# Overview of the band gap and effective electron mass of crystals of four elements

The following table contains calculated band gap and effective electron mass for 16 crystals of four elements. The calculations were done with MS2 in VASP 6.6.1.

| crystal | band gap (eV) | electron mass (mₑ) |
|---|---|---|
| K3NaTe2O6 (P-3) | 3.747 | 1.2 |
| SrCaSn2O6 (P4/mmm) | 1.967 | 0.2 |
| Cs2AgBiCl6 (Fm-3m) | 1.946 | 0.4 |
| BaZr2PbO6 (P4mm) | 3.247 | 0.5 |
| CaSn2PbO6 (P4/mmm) | 2.154 | 0.3 |
| BaSn2PbO6 (P4/mmm) | 1.677 | 0.2 |
| YScSi2O7 (C2) | 5.196 | 1.8 |
| KNaNiF6 (F-43m) | 2.801 | 2.2 |
| K3NaSe2O6 (P-3) | 4.690 | 1.3 |
| KLiNb2O6 (R3) | 3.024 | 1.0 |
| Rb2CdI2Cl2 (I4/mmm) | 2.776 | 0.5 |
| MgMnTeSe (Pmm2) | 1.918 | 0.5 |
| Li2TaSbO6 (P4/m) | 2.277 | 0.4 |
| Al3InSbP3 (Pmm2) | 1.180 | 0.3 |
| CsLuC2O6 (C2/c) | 4.888 | 1.1 |
| KAs4IO6 (P6/mmm) | 2.745 | 0.4 |

The mean effective electron mass is 1.6 mₑ among the 3 crystals that contain sodium and 0.6 mₑ among the others. There is a general tendency for the band gap to be larger when the effective electron mass is larger. The tendency does not hold for KNaNiF6 and CsLuC2O6. The effective electron mass of KNaNiF6 is larger (2.2 mₑ, against 1.1 mₑ for CsLuC2O6). Its band gap is smaller (2.801 eV, against 4.888 eV).